Results: band gaps of crystals that contain scandium

The table below lists the band gaps of 10 crystals that contain scandium, as calculated with HSE06 in VASP 6.6.1. Prior to these calculations, the structures had been relaxed using r2SCAN. The column of mean atomic mass is given for reference and follows from the formula alone.

<table>
<tr><th>crystal</th><th>mean atomic mass (u)</th><th>band gap (eV)</th></tr>
<tr><td>ScGa11Ge6O30 (P1)</td><td>35.99</td><td>4.56</td></tr>
<tr><td>ScInO3 (R3c)</td><td>41.55</td><td>4.45</td></tr>
<tr><td>ScAl5N6 (C2/m)</td><td>21.99</td><td>3.96</td></tr>
<tr><td>ScAl4InN6 (C2/m)</td><td>29.31</td><td>3.76</td></tr>
<tr><td>Ba4Y2ScSbSe10 (Cm)</td><td>93.53</td><td>1.74</td></tr>
<tr><td>Sc3AlN4 (Pm-3m)</td><td>27.23</td><td>1.45</td></tr>
<tr><td>ScAl2CNO (R-3m)</td><td>23.49</td><td>1.10</td></tr>
<tr><td>Rb2ScTlCl6 (P4/mmm)</td><td>63.30</td><td>0.00</td></tr>
<tr><td>ScB2 (P6/mmm)</td><td>22.19</td><td>0.00</td></tr>
<tr><td>ScS (rock salt)</td><td>38.51</td><td>0.00</td></tr>
</table>

No clear relation between band gap and mean atomic mass is apparent in this table. A mean band gap of 3.37 eV is obtained for the 3 crystals that contain oxygen, compared with 1.56 eV for the others.